## Table of band gaps for crystals that contain oxygen

18 crystals that contain oxygen listed. Their band gaps were calculated with PBE, run in Quantum ESPRESSO. Structures were relaxed beforehand with a different method, PBEsol. Mean atomic mass was taken from the chemical formula. No calculation involved.

\begin{tabular}{lrr}
\hline
crystal & band gap (eV) & mean atomic mass (u) \\
\hline
CaMgC2O6 (R-3) & 5.128 & 18.4 \\
V2O5 (P-1) & 1.900 & 26.0 \\
VCrO4 (Cmmm) & 0.000 & 27.8 \\
Ti3GeO8 (C2/m) & 1.484 & 28.7 \\
V2O3 (R-3c) & 0.000 & 30.0 \\
NaLiCu2O2 (Immm) & 1.525 & 31.5 \\
Ti4Al2CO (P-3m1) & 0.000 & 34.2 \\
VCu4O4 (I-4) & 0.000 & 41.0 \\
Zr3HfO8 (Amm2) & 4.158 & 48.3 \\
CoPdO2 (R-3m) & 0.000 & 49.3 \\
La2CdSiO6 (P4/mmm) & 0.000 & 51.4 \\
SrLaGaO4 (I4mm) & 3.376 & 51.5 \\
BaSrZrSnO6 (P4mm) & 2.554 & 53.1 \\
Sr2ZrHfO6 (Amm2) & 3.668 & 54.1 \\
La3ScO6 (R3) & 3.709 & 55.8 \\
K3TaBi2O9 (P4/mmm) & 0.000 & 57.3 \\
HfO2 (P4\_2/mnm) & 4.060 & 70.2 \\
HfWO4 (P2\_1) & 0.000 & 71.1 \\
\hline
\end{tabular}

Checked band gap against mean atomic mass. No clear relation in this set.

Band gaps here come from PBE. They are usually smaller than measured values.